Results for crystals of three elements, effective hole mass and minimum direct gap

For 9 crystals of three elements I computed the effective hole mass and minimum direct gap with PBEsol+U in Quantum ESPRESSO 7.5, and the results are collected in the table below. These calculations start from structures that had already been relaxed with PBE.

| crystal | structure | hole mass (mₑ) | minimum direct gap (eV) |
|---|---|---|---|
| ZnSnO2 | P3m1 | 2.280 | 0.9 |
| TiSiO4 | Cmmm | 1.791 | 1.4 |
| HfSiO4 | I4_1md | 1.758 | 3.2 |
| TiSiO4 | I4_1md | 1.592 | 2.0 |
| SiGeO4 | I4_1md | 1.284 | 2.7 |
| MgZnO2 | P3m1 | 0.818 | 1.8 |
| TiGeO3 | Amm2 | 0.754 | 2.6 |
| FeTeS | Pmn2_1 | 0.409 | 0.6 |
| MgZnSe2 | P3m1 | 0.344 | 1.5 |

The minimum direct gap spans from 0.6 eV for FeTeS up to 3.2 eV for HfSiO4. Comparing the minimum direct gap with the effective hole mass row by row, no consistent pattern shows up. The mean minimum direct gap is 2.3 eV over the 4 crystals that contain silicon and 1.5 eV over the others.